### Results for volume per atom, longitudinal speed of sound and bulk modulus of crystals that contain tellurium

For 11 crystals that contain tellurium, the volume per atom, longitudinal speed of sound and bulk modulus were calculated with PET-MAD-S 1.6 using UPET 0.3.1, and the values are given below.

| crystal | volume per atom (Å³) | longitudinal speed of sound (km/s) | bulk modulus (GPa) |
|---|---|---|---|
| Al2Cu2TeS3 (C2) | 20.3 | 5.25 | 72.6 |
| Zn4TeS3 (P3m1) | 21.7 | 4.80 | 65.8 |
| Nb3Te4 (P6_3/m) | 26.5 | 3.65 | 53.8 |
| Hg5TeS4 (I-4m2) | 27.8 | 3.01 | 50.5 |
| CdTe (rock salt) | 28.2 | 3.47 | 50.1 |
| ZnCd3Te2S2 (Cmm2) | 28.4 | 3.71 | 49.4 |
| Zn5Te4Se (R3m) | 27.3 | 3.84 | 48.9 |
| Cd4HgTe4S (Imm2) | 33.1 | 3.09 | 39.9 |
| NaLaTeSe (R3m) | 31.2 | 3.46 | 31.7 |
| Pb4TeSe3 (R3m) | 31.8 | 2.11 | 20.8 |
| Tl3SbTe3 (R3m) | 37.2 | 1.77 | 15.6 |

A tendency is seen for the bulk modulus to fall as the volume per atom rises: a larger volume per atom mostly goes with a lower bulk modulus. Against the trend, a larger volume per atom is found for CdTe than for Zn5Te4Se (28.2 Å³ and 27.3 Å³), whereas the bulk modulus of CdTe is higher: 50.1 GPa, compared with 48.9 GPa. A mean bulk modulus of 55.6 GPa is found for the 5 crystals that contain sulfur, compared with 36.8 GPa for the rest.